# Crystals of two elements: effective electron mass and mean nearest-neighbour distance

This screening covers 15 crystals of two elements. For each crystal, the effective electron mass and mean nearest-neighbour distance were computed at the r2SCAN+rVV10 level using the unnamed code.

| crystal | electron mass (mₑ) | mean nearest-neighbour distance (Å) |
|---|---|---|
| CO2 (Pnma) | 0.755 | 1.16 |
| BN (P6_3/mmc) | 0.545 | 1.44 |
| V2O5 (Pmmn) | 2.681 | 1.69 |
| Se2C (Pa-3) | 1.743 | 1.69 |
| Se2C (Pnma) | 1.236 | 1.69 |
| GeO2 (P6_222) | 0.397 | 1.73 |
| Si3N4 (P6_3/m) | 0.494 | 1.73 |
| Si3N4 (I-43d) | 0.605 | 1.74 |
| Te2C (rutile) | 0.607 | 1.91 |
| Te2C (Pnma) | 0.801 | 1.91 |
| SnO (Pmn2_1) | 0.347 | 2.12 |
| PbO (P6_3mc) | 0.534 | 2.24 |
| MgS (Cmcm) | 0.517 | 2.54 |
| TlF (rock salt) | 0.274 | 2.76 |
| Bi2Te3 (R-3m) | 0.121 | 3.10 |

There is an inverse tendency between mean nearest-neighbour distance and effective electron mass. Crystals with a larger mean nearest-neighbour distance mostly show a smaller effective electron mass. The trend does not hold for Te2C (Pnma) and BN. Te2C (Pnma) has a larger mean nearest-neighbour distance than BN (1.91 Å and 1.44 Å). Its effective electron mass of 0.801 mₑ is still larger than the 0.545 mₑ of BN. Another exception is found for V2O5 and CO2. The mean nearest-neighbour distance of V2O5 is larger, at 1.69 Å compared with 1.16 Å for CO2. Yet the effective electron mass of V2O5 is larger, at 2.681 mₑ compared with 0.755 mₑ. Of all crystals listed, V2O5 has the largest effective electron mass (2.681 mₑ). Bi2Te3 has the smallest effective electron mass (0.121 mₑ).